**Table of density and volume per atom for crystals of three elements**

The values in the following table are the density and volume per atom of 15 crystals of three elements. I obtained them from optB88-vdW calculations carried out in SIESTA. The mean atomic mass in the table is not a result of the calculations. It follows directly from the formula.

\begin{tabular}{lrrr}
\hline
crystal & mean atomic mass (u) & density (g/cm³) & volume per atom (Å³) \\
\hline
Mg3ZnO4 (C2/m) & 25.29 & 4.316 & 9.73 \\
TiFeCl6 (R3) & 39.55 & 3.013 & 21.80 \\
Ge2SnO6 (C2) & 40.00 & 4.585 & 14.48 \\
CrWO6 (Amm2) & 41.48 & 4.994 & 13.79 \\
TaVO5 (I4mm) & 44.56 & 4.282 & 17.28 \\
CdZnS2 (R3m) & 60.48 & 4.326 & 23.22 \\
As4SeS (P-3m1) & 68.45 & 5.032 & 22.59 \\
HfGeN2 (P4/mmm) & 69.78 & 9.487 & 12.21 \\
VMoSe4 (P-6m2) & 77.13 & 6.041 & 21.20 \\
NbSbF (R3m) & 77.89 & 6.572 & 19.68 \\
W3Se4O5 (Amm2) & 78.95 & 5.794 & 22.63 \\
ZnCdSe2 (P-3m1) & 83.93 & 5.515 & 25.27 \\
InAgBr2 (P-3m1) & 95.62 & 5.440 & 29.19 \\
Ni2Pd4Sn3 (Amm2) & 99.91 & 9.898 & 16.76 \\
Rb2Pt3Se4 (Fmmm) & 119.12 & 7.332 & 26.98 \\
\hline
\end{tabular}

Where one crystal has a higher mean atomic mass than another, its density is usually higher too. Compare InAgBr2 and HfGeN2. Although the mean atomic mass of InAgBr2 (95.62 u) is higher than that of HfGeN2 (69.78 u), the density of InAgBr2 (5.440 g/cm³) is lower than that of HfGeN2 (9.487 g/cm³).

InAgBr2 has heavier atoms than HfGeN2 and is still less dense. The reason is the volume per atom, 29.19 Å³ for InAgBr2 against 12.21 Å³ for HfGeN2. I find the highest density for Ni2Pd4Sn3 and the lowest for TiFeCl6, at 9.898 g/cm³ and 3.013 g/cm³ respectively.